The table lists the shear modulus, volume per atom, formation energy and elastic constant C33 of 9 crystals of three elements, calculated with PET-OMat-S in UPET.

```
crystal,shear modulus (GPa),volume per atom (Å³),formation energy (eV/atom),C33 (GPa)
CrCo3Si4 (R3),102.4,11.30,-0.469,314
Ni6MoSi6 (P6/mmm),103.0,11.87,-0.450,451
Mn2Ni3Pd3 (P4mm),69.1,13.22,-0.158,192
Ti4Ni3P8 (P-4m2),76.5,13.55,-0.806,213
LaMg2Co9 (R-3m),39.6,13.89,-0.024,204
MnFe3Pd4 (I4/mmm),60.5,14.10,-0.075,221
TiTaSi (P3_212),84.4,16.04,-0.408,320
AgAu2Sb (P-6m2),10.8,22.33,0.022,141
YScSi (I4/mmm),46.1,22.82,-0.664,151
```

- The highest elastic constant C33 in the table is found for Ni6MoSi6 (451 GPa), the lowest for AgAu2Sb (141 GPa).
- Crystals with a higher shear modulus tend to have a higher elastic constant C33 as well, though not without exceptions.
- One departure from this is found for CrCo3Si4 compared with TiTaSi. The shear modulus is higher for CrCo3Si4 (102.4 GPa against 84.4 GPa), but the elastic constant C33 is lower (314 GPa against 320 GPa).
- Nearly equal values of the shear modulus are found for CrCo3Si4 and Ni6MoSi6 (102.4 GPa, 103.0 GPa), but the elastic constant C33 is clearly different (314 GPa against 451 GPa).